## Films with (110) faces: density of states near the Fermi level and work function

This table contains 7 films with (110) faces and their density of states near the Fermi level and work function, each calculated with RPBE in PySCF. Prior to these calculations, the structures were relaxed with PBEsol.

| crystal | crystal structure | film | DOS within 0.2 eV of the Fermi level (states/eV per atom) | work function (eV) |
|---|---|---|---|---|
| LiPb(110) | – | 10 Å, Pb at the surface | 0.5 | 4.215 |
| Li(110) | – | 10 Å, Li at the surface | 0.5 | 3.484 |
| Sn(110) | I4_1/amd | 8.2 Å | 0.6 | 4.275 |
| W(110) | bcc | 4.5 Å | 0.9 | 4.518 |
| Ta(110) | bcc | 7.0 Å | 1.3 | 4.867 |
| TaNb(110) | CsCl type | 11.6 Å | 1.3 | 4.676 |
| La(110) | fcc | 10.9 Å | 1.4 | 2.657 |

Sorting by the work function does not bring the density of states near the Fermi level into any recognizable order. Ta(110) shows the largest work function, 4.867 eV, while La(110) shows the smallest work function, 2.657 eV.